**Minimum optical phonon frequency, volume per atom, maximum zone-centre phonon frequency without LO shift and minimum direct gap in crystals of two elements, calculated values**

This entry gives minimum optical phonon frequency, volume per atom, maximum zone-centre phonon frequency without LO shift and minimum direct gap for 6 crystals of two elements. The values come from PBE+D3(BJ) calculations in CP2K.

<table>
<tr><th>crystal</th><th>structure</th><th>min. optical phonon at Γ (cm⁻¹)</th><th>volume per atom (Å³)</th><th>max. phonon at Γ, no LO shift (cm⁻¹)</th><th>minimum direct gap (eV)</th></tr>
<tr><td>SnS2</td><td>P4_2/nmc</td><td>45</td><td>25.30</td><td>370.15</td><td>0.7</td></tr>
<tr><td>GeS2</td><td>P4_2/nmc</td><td>48</td><td>21.75</td><td>452.02</td><td>1.2</td></tr>
<tr><td>SiS2</td><td>P4_2/nmc</td><td>52</td><td>20.29</td><td>650.57</td><td>1.8</td></tr>
<tr><td>ZnS</td><td>wurtzite</td><td>63</td><td>19.56</td><td>339.12</td><td>2.2</td></tr>
<tr><td>Ca2Si</td><td>Pnma</td><td>97</td><td>26.95</td><td>269.11</td><td>0.2</td></tr>
<tr><td>Li2S</td><td>antifluorite</td><td>360</td><td>14.68</td><td>421.31</td><td>4.5</td></tr>
</table>

Volume per atom and minimum direct gap put these crystals in opposite orders, without exception.